## A table of crystals of space group P-4m2 with maximum zone-centre phonon frequency without LO shift, shear modulus and lattice parameter a

So we have 8 crystals of space group P-4m2. For each, the table shows the maximum zone-centre phonon frequency without LO shift, shear modulus and lattice parameter a, calculated with WC. The code was SIESTA.

| crystal | max. phonon at Γ, no LO shift (cm⁻¹) | shear modulus (GPa) | a (Å) |
|---|---|---|---|
| AlInSbP | 375.77 | 29.3 | 4.263 |
| Ga3CuP2Se2 | 363.48 | 37.0 | 3.906 |
| Ga3CuP2Te2 | 343.28 | 30.7 | 4.045 |
| CuInS2 | 305.19 | 26.0 | 3.932 |
| LiAgSnSb2 | 276.46 | 14.5 | 4.748 |
| In4Sb3P | 275.54 | 22.2 | 4.513 |
| HgCdSe2 | 188.31 | 11.8 | 4.366 |
| TlCuTe2 | 178.37 | 15.2 | 4.491 |

Now compare the maximum zone-centre phonon frequency without LO shift with the shear modulus. A higher maximum zone-centre phonon frequency without LO shift mostly comes with a higher shear modulus. Here's an exception. The maximum zone-centre phonon frequency without LO shift of AlInSbP, 375.77 cm⁻¹, is higher than the 363.48 cm⁻¹ of Ga3CuP2Se2. Even so, the shear modulus of AlInSbP is lower: 29.3 GPa, where Ga3CuP2Se2 has 37.0 GPa. Split the table. The 4 crystals that contain phosphorus have a mean shear modulus of 29.8 GPa. The others have 16.9 GPa. The shear modulus runs from 11.8 GPa for HgCdSe2 up to 37.0 GPa for Ga3CuP2Se2.